The values in the table were not taken from experiment but calculated with PET-OMat-S in UPET 0.3.1: they gave the formation energy, density and mean nearest-neighbour distance of 8 crystals that contain thallium. The mean atomic mass in the table was not a result of the calculations but followed directly from the formula.

| crystal | structure | formation energy (eV/atom) | density (g/cm³) | mean nearest-neighbour distance (Å) | mean atomic mass (u) |
|---|---|---|---|---|---|
| In2Tl2IBr2Cl | P4mm | -0.834 | 5.65 | 3.27 | 120.1 |
| Tl2SeS | Ima2 | -0.251 | 7.41 | 2.85 | 129.9 |
| Hf4TlSn2 | Cmmm | 0.006 | 12.26 | 2.89 | 165.1 |
| Tl2CuAgSn4P8 | C2 | 0.014 | 5.33 | 2.47 | 81.4 |
| MgHfTlAg | F-43m | 0.053 | 10.21 | 3.01 | 128.8 |
| AlGaTl4Sb6 | Pm | 0.058 | 6.35 | 2.80 | 137.1 |
| TlBi | zinc blende | 0.206 | 7.96 | 3.04 | 206.7 |
| TlIr2Pb2 | P-3m1 | 0.354 | 14.74 | 2.89 | 200.6 |

When the crystals were compared by mean atomic mass and by density, a higher mean atomic mass was mostly matched by a higher density. This did not hold for AlGaTl4Sb6 and MgHfTlAg. Although the mean atomic mass was higher for AlGaTl4Sb6 (137.1 u) than for MgHfTlAg (128.8 u), the density of AlGaTl4Sb6 (6.35 g/cm³) was lower than that of MgHfTlAg (10.21 g/cm³). For AlGaTl4Sb6 the mean atomic mass was higher than for MgHfTlAg, but the density was lower. The volume per atom explained this: 35.9 Å³ for AlGaTl4Sb6, 20.9 Å³ for MgHfTlAg. With density equal to mean atomic mass over volume per atom, the larger volume gave AlGaTl4Sb6 the lower value.